For 13 crystals of space group P4/mmm that contain lead, the elastic constant C11, density and transverse speed of sound were calculated with MACE-MPA-0 in MACE. The results are given in the following table.

| crystal | C11 (GPa) | density (g/cm³) | transverse speed of sound (km/s) |
|---|---|---|---|
| InPbO2 | 101.27 | 8.647 | 1.855 |
| TaAlPb2O6 | 304.30 | 9.387 | 3.199 |
| Sr2Hf3PbO9 | 327.36 | 8.248 | 3.358 |
| Ba2Sn3PbO9 | 243.59 | 7.529 | 3.274 |
| InPbSe2 | 69.58 | 7.081 | 1.602 |
| Cs2SnPbCl6 | 48.68 | 3.620 | 1.713 |
| NaLaPb2O6 | 218.03 | 7.283 | 2.618 |
| Ba2GePbO6 | 227.05 | 7.459 | 3.056 |
| Sc2CoPb | 147.48 | 7.472 | 2.030 |
| Hf2SnPbO6 | 319.31 | 9.045 | 2.924 |
| NbGaPb2O6 | 279.98 | 8.459 | 2.947 |
| HfAl2PbO6 | 286.62 | 8.441 | 3.482 |
| BaPbSO2 | 94.15 | 6.629 | 2.031 |

Of the crystals in the table, TaAlPb2O6 has the highest density, at 9.387 g/cm³, and Cs2SnPbCl6 has the lowest, at 3.620 g/cm³. A tendency is apparent: where the density is higher, the elastic constant C11 is usually higher as well.

One exception is InPbO2, compared with Ba2Sn3PbO9. Although the density of InPbO2 is higher (8.647 g/cm³ against 7.529 g/cm³), its elastic constant C11 (101.27 GPa) is lower than that of Ba2Sn3PbO9 (243.59 GPa). Averaged over the 10 crystals that contain oxygen, the density is 8.113 g/cm³. For the others, the average is 6.058 g/cm³.